**Table of net spin moments per atom for crystals of three elements**

I have now computed net spin moments per atom for 18 crystals of three elements with PBE, running FLEUR, and the results are collected in the following table. All structures were relaxed beforehand with PBEsol, and I kept them fixed for the calculations reported here. Mean atomic masses follow from the formulas alone. They are not output of the calculations.

| crystal | structure | net moment per atom (μB) | mean atomic mass (u) |
|---|---|---|---|
| Co3Au3Sn2 | Pmm2 | 0.519 | 125.64 |
| Ce2AsN | P3m1 | 0.500 | 92.29 |
| CrNiTe2 | P-3m1 | 0.658 | 91.47 |
| Mn2CoAu | P4/mmm | 2.223 | 91.44 |
| EuIn2Si2 | P4mm | 1.373 | 87.55 |
| MgMnTe2 | P-4m2 | 1.250 | 83.61 |
| Mn2PdRu | P4/mmm | 0.000 | 79.34 |
| MnInNi2 | Heusler | 1.042 | 71.79 |
| AlCo2Rh | Immm | 0.880 | 61.94 |
| Fe3Co2Ni7 | P-4m2 | 1.324 | 58.02 |
| Fe8Ni3Cu | P-3m1 | 1.811 | 57.20 |
| Mn3Hg2O8 | C2/m | 0.692 | 53.38 |
| Al2Co3Ni | Amm2 | 0.640 | 48.24 |
| BaCrO3 | cubic perovskite | 0.400 | 47.46 |
| Al4CoCu3 | P3m1 | 0.126 | 44.69 |
| Fe3NiB2 | Fmm2 | 0.991 | 41.31 |
| Mn3AlC | Pm-3m | 0.741 | 40.76 |
| Mn3Zn2O8 | C2/m | 0.692 | 32.58 |

I find the largest net spin moment per atom for Mn2CoAu, at 2.223 μB, and the smallest net spin moment per atom for Mn2PdRu, at 0.000 μB. As far as these results go, there is no clear link between mean atomic mass and net spin moment per atom. Among the crystals that contain iron, 3 in all, the net spin moment per atom averages 1.375 μB, against 0.782 μB for the others.